## Calculated distance to the site's neighbours and change in volume per atom for point defects in crystals that contain tungsten

Below, the distance to the site's neighbours and change in volume per atom are listed for 10 point defects in crystals that contain tungsten. These values were obtained from calculations with rVV10 in the unnamed plane-wave code.

```
crystal        crystal structure                      defect  mean distance to neighbours (Å)  change in volume (%)
WMoTe4                     P-3m1                     12.5% P                           2.4449                 −3.49
WMo2Te4Se2                 P-6m2  As-doped, cell of 36 atoms                           2.5836                 −0.98
TaWSe3S                     P3m1  Fe-doped, cell of 24 atoms                           2.4714                 −0.61
WTe2                    P6_3/mmc  Cr-doped, cell of 24 atoms                           2.6960                 −0.57
NbW3Se8                    P-6m2   S-doped, cell of 36 atoms                           2.4491                 −0.41
W4Te7Se                       Cm   I-doped, cell of 24 atoms                           2.8085                  0.47
HfWTe2S2                    P3m1  Bi-doped, cell of 24 atoms                           2.9419                  0.75
WTeSe                     P6_3mc  Sb-doped, cell of 24 atoms                           2.7641                  0.93
WMoTe2Se2                   P3m1  Bi-doped, cell of 48 atoms                           2.9013                  1.01
Ta2W2Te3Se2S3               P3m1                    12.5% Bi                           2.9630                  1.64
```

The distance to the site's neighbours is largest for Ta2W2Te3Se2S3 with 12.5% Bi (2.9630 Å) and smallest for WMoTe4 with 12.5% P (2.4449 Å). A tendency can be seen for the change in volume per atom to be larger where the distance to the site's neighbours is larger. Against this tendency, As-doped WMo2Te4Se2 has a larger distance to the site's neighbours than S-doped NbW3Se8 (2.5836 Å against 2.4491 Å) and still a smaller change in volume per atom (−0.98 % against −0.41 %). For WMoTe4 with 12.5% P and S-doped NbW3Se8, the distance to the site's neighbours is nearly the same, 2.4449 Å against 2.4491 Å. Their changes in volume per atom, however, are clearly different, −3.49 % against −0.41 %.